For 9 crystals of space group Cm, the formation energy and mean nearest-neighbour distance given here were calculated with optB88-vdW, using CP2K. The mean atomic mass is taken from the formula of each crystal, not from the calculations.

| crystal | formation energy (eV/atom) | mean atomic mass (u) | mean nearest-neighbour distance (Å) |
|---|---|---|---|
| HfPt2TeSeS4 | -0.816 | 100.38 | 2.4835 |
| ReMoSe4 | -0.373 | 99.67 | 2.5397 |
| AlGa4Sb2As3 | -0.291 | 77.42 | 2.5409 |
| GeSnSb4Te4Se4 | -0.206 | 107.48 | 2.9005 |
| TiW3Si5 | -0.117 | 82.20 | 2.5591 |
| HfW3Si5 | -0.090 | 96.71 | 2.5827 |
| ZrW3Si5 | -0.069 | 87.02 | 2.5874 |
| ScHfVW2Mo | -0.062 | 123.00 | 2.7962 |
| Nb3W4 | -0.059 | 144.87 | 2.7555 |

In general, the mean nearest-neighbour distance tends to be larger where the formation energy is higher, though not in every case. Not every pair follows the pattern. For ZrW3Si5 and GeSnSb4Te4Se4, the formation energies are -0.069 eV/atom and -0.206 eV/atom, so ZrW3Si5 has the higher formation energy, yet the mean nearest-neighbour distances are 2.5874 Å and 2.9005 Å, and the mean nearest-neighbour distance of ZrW3Si5 is the smaller one.

The mean nearest-neighbour distance is largest for GeSnSb4Te4Se4 and smallest for HfPt2TeSeS4, with values of 2.9005 Å and 2.4835 Å. The series TiW3Si5 2.5591 Å, ZrW3Si5 2.5874 Å, HfW3Si5 2.5827 Å replaces one element by the next heavier one in its group, yet the mean nearest-neighbour distance does not change in one direction throughout.